Calculations with MACE-MPA-0 in MACE have now been completed for 12 crystals that contain silicon, and the table presents the resulting bulk modulus and elastic constant C33.

```json
[
  {"crystal": "Si6Ge3SnC4 (R3m)", "bulk modulus (GPa)": 95, "C33 (GPa)": 95.4},
  {"crystal": "Ba2CrSi2O8 (P4bm)", "bulk modulus (GPa)": 82, "C33 (GPa)": 102.6},
  {"crystal": "CaSiGe (R3m)", "bulk modulus (GPa)": 65, "C33 (GPa)": 146.4},
  {"crystal": "CoPdSi4 (I4_1/amd)", "bulk modulus (GPa)": 156, "C33 (GPa)": 183.7},
  {"crystal": "Co2PdIrSi8 (P4/mmm)", "bulk modulus (GPa)": 161, "C33 (GPa)": 198.1},
  {"crystal": "CoPtRuSi6 (I4mm)", "bulk modulus (GPa)": 156, "C33 (GPa)": 203.5},
  {"crystal": "Ni7Si2Ge2 (P3m1)", "bulk modulus (GPa)": 163, "C33 (GPa)": 243.7},
  {"crystal": "NiIrRuSi6 (P3m1)", "bulk modulus (GPa)": 168, "C33 (GPa)": 249.5},
  {"crystal": "ZrNiSi2 (P4/mmm)", "bulk modulus (GPa)": 162, "C33 (GPa)": 261.5},
  {"crystal": "CuSiO3 (R3c)", "bulk modulus (GPa)": 229, "C33 (GPa)": 358.8},
  {"crystal": "MoSi4C5 (P3m1)", "bulk modulus (GPa)": 195, "C33 (GPa)": 411.3},
  {"crystal": "Co8Si7Ge (R3)", "bulk modulus (GPa)": 245, "C33 (GPa)": 416.5}
]
```

A higher bulk modulus is, for the most part, accompanied by a higher elastic constant C33. One departure from the trend concerns Si6Ge3SnC4 and CaSiGe. With a bulk modulus of 95 GPa, Si6Ge3SnC4 lies above CaSiGe at 65 GPa, but its elastic constant C33, 95.4 GPa, is lower than that of CaSiGe, 146.4 GPa. Of the crystals in the table, Co8Si7Ge has the highest bulk modulus, at 245 GPa, and CaSiGe the lowest, at 65 GPa.